### Comparing lattice parameter a, elastic constant C11, formation energy and elastic constant C12 among crystals of space group P4mm that contain arsenic

The following table gives calculated values for the lattice parameter a, elastic constant C11, formation energy and elastic constant C12 of 6 crystals of space group P4mm that contain arsenic. The calculations were carried out in UPET 0.3.1 with PET-OMAD-S.

<table>
<tr><th>crystal</th><th>a (Å)</th><th>C11 (GPa)</th><th>formation energy (eV/atom)</th><th>C12 (GPa)</th></tr>
<tr><td>Cu4SbAs</td><td>3.866</td><td>151</td><td>0.0283</td><td>73</td></tr>
<tr><td>Zn2PbAsP</td><td>4.032</td><td>88</td><td>-0.0036</td><td>22</td></tr>
<tr><td>SrHg2AsP</td><td>4.435</td><td>83</td><td>-0.2890</td><td>21</td></tr>
<tr><td>SrCd2AsP</td><td>4.374</td><td>88</td><td>-0.4670</td><td>15</td></tr>
<tr><td>SrZn2AsP</td><td>4.119</td><td>107</td><td>-0.5561</td><td>13</td></tr>
<tr><td>BaCu2AsP</td><td>4.086</td><td>90</td><td>-0.3339</td><td>8</td></tr>
</table>

When we compare elastic constant C12 and formation energy, we find that the two tend to rise together: a higher elastic constant C12 mostly goes with a higher formation energy. The trend does not hold for SrCd2AsP and BaCu2AsP. Although the elastic constant C12 of SrCd2AsP is higher (15 GPa compared with 8 GPa), its formation energy of -0.4670 eV/atom is lower than the -0.3339 eV/atom of BaCu2AsP. The elastic constant C12 ranges from 8 GPa for BaCu2AsP to 73 GPa for Cu4SbAs. The series SrZn2AsP 13 GPa, SrCd2AsP 15 GPa, SrHg2AsP 21 GPa is instructive. Only one element changes, moving down a group of the periodic table, and the elastic constant C12 rises at every step.